Density of states near the Fermi level, lattice parameter a and Fermi velocity for a set of crystals with the bcc structure

Below are 7 crystals with the bcc structure with their density of states near the Fermi level, lattice parameter a and Fermi velocity, as calculated using SIESTA 5.4.2 with AM05.

```
crystal	DOS within 0.2 eV of the Fermi level (states/eV per atom)	a (Å)	mean Fermi velocity (×10⁵ m/s)
Fe	0.93	2.782	4.137
Pd	1.26	3.077	4.798
Ti	2.20	3.221	3.100
Au	0.28	3.250	14.324
Nb	1.46	3.275	5.801
Ta	1.28	3.281	6.207
Mg	0.41	3.553	11.627
```

As a general tendency, a higher Fermi velocity goes with a larger lattice parameter a in this table. One exception: Au has the higher Fermi velocity (14.324 ×10⁵ m/s against 6.207 ×10⁵ m/s for Ta), yet its lattice parameter a (3.250 Å) is smaller than that of Ta (3.281 Å). Lattice parameter a ranges from 2.782 Å for Fe up to 3.553 Å for Mg.